**Ionisation energy and electron affinity across films with (11-20) faces that contain arsenic**

For 10 films with (11-20) faces that contain arsenic we calculated the ionisation energy and electron affinity with LDA in VASP, and the results are gathered in the table below. Structure relaxation was done separately with PBEsol before the calculations shown here.

```
crystal           crystal structure                     film  ionisation energy (eV)  electron affinity (eV)
Mg2AsI(11-20)                  P3m1                    4.1 Å                   5.260                   4.062
Ga2SbAs(11-20)                  R3m                    4.2 Å                   5.204                   4.083
Al5Sb3As2(11-20)                  –  11 Å, As at the surface                   5.421                   4.205
AlInSbAs(11-20)                 R3m                    4.3 Å                   5.397                   3.925
GaInSbAs(11-20)                 R3m                    4.3 Å                   5.150                   4.015
Al2AsP(11-20)                   R3m                   15.8 Å                   5.648                   4.661
AlIn2AsP2(11-20)               P3m1                    4.1 Å                   5.678                   3.930
Al3AsP2(11-20)                 P3m1                    7.8 Å                   5.780                   4.600
AlBSbAs(11-20)                 P3m1                    7.5 Å                   4.711                   4.514
GaIn2As3(11-20)                P3m1                    8.4 Å                   5.127                   4.259
```

Al2AsP(11-20) shows the largest electron affinity in this set, 4.661 eV, and AlInSbAs(11-20) the smallest, 3.925 eV. We could not find any clear connection between the ionisation energy and the electron affinity in these crystals.